The table below lists the formation energy, lattice parameter b and lattice parameter a of 13 crystals of space group Ama2 that contain selenium, calculated at the PBEsol level with VASP. The mean atomic mass is not a calculated result but follows directly from the chemical formula.

```
crystal        mean atomic mass (u)  formation energy (eV/atom)  b (Å)  a (Å)
CuAgHgSnSe4                   100.8                       -0.18   8.23   8.25
AlInAg2Se4                     84.2                       -0.43   8.44   8.48
ZrZnCu2Se4                     74.9                       -0.63   8.83   7.89
ZnIn2Se4                       87.3                       -0.55   8.03   8.05
CuAg2AsSe4                     83.8                       -0.01   8.19   9.12
CdAg2SnTe2Se2                 107.5                       -0.15   8.80   8.70
CuAgHgGeSe4                    95.1                       -0.14   8.20   8.61
Ag2HgGeTe3Se                  118.8                       -0.08   8.76   8.87
CdCu2SnSe4                     84.3                       -0.28   8.23   8.15
Al2CdTe2Se2                    82.8                       -0.53   8.58   8.25
MgZnSnSe4                      74.9                       -0.64   8.15   8.12
CdAg2SiSe4                     84.0                       -0.32   8.39   8.41
CdAg2SnSe2S2                   83.6                       -0.23   8.22   8.43
```

Of all entries, CuAg2AsSe4 shows the largest lattice parameter a, 9.12 Å, and ZrZnCu2Se4 the smallest, 7.89 Å. Across the table, the formation energy generally follows the lattice parameter a: where the lattice parameter a is larger, the formation energy is usually higher too. For AlInAg2Se4 and CuAgHgSnSe4 the tendency does not hold. With 8.48 Å, the lattice parameter a of AlInAg2Se4 is larger than the 8.25 Å of CuAgHgSnSe4, yet its formation energy, -0.43 eV/atom, is lower than -0.18 eV/atom. A similar lattice parameter a, 8.15 Å for CdCu2SnSe4 and 8.12 Å for MgZnSnSe4, does not imply a similar formation energy: the values are -0.28 eV/atom and -0.64 eV/atom. The 8 crystals that contain silver have a mean lattice parameter a of 8.61 Å, while the remaining ones average 8.09 Å.